The table lists the substitution energy and density of states near the Fermi level of 9 silicon-doped crystals. All values were calculated with PBEsol in GPAW 26.7.0.

```
crystal,crystal structure,defect,substitution energy (eV),DOS within 0.4 eV of the Fermi level (states/eV per atom)
BaAl4,I4/mmm,"Si-doped, −1.5% biaxial strain in the (001) plane, cell of 25 atoms",-0.088,0.3
Al5Mo,R-3c,"Si-doped, cell of 48 atoms",0.463,0.3
GeSb2Te4,R-3m,"Si-doped, cell of 28 atoms",0.304,0.4
Pd2Ge,P-62m,"Si-doped, cell of 27 atoms",-0.410,0.2
Al3Co,Cu3Au type,"Si-doped, cell of 32 atoms",0.375,0.4
Ca2SnPCl3,P4/mmm,"Si-doped, cell of 28 atoms",1.605,0.1
PdGe,Pnma,"Si-doped, cell of 32 atoms",-0.167,0.3
Al4CuRu,I422,"Si-doped, cell of 24 atoms",0.147,0.5
ZrTiAs2,P-6m2,"Si-doped, cell of 32 atoms",1.173,0.4
```

Of all entries, the substitution energy of Si-doped Ca2SnPCl3 is highest (1.605 eV). That of Si-doped Pd2Ge is lowest (-0.410 eV). No clear tendency links the density of states near the Fermi level to the substitution energy in these data.

The defects carry no charge. Energies are stated for exchange of atoms with the pure elements.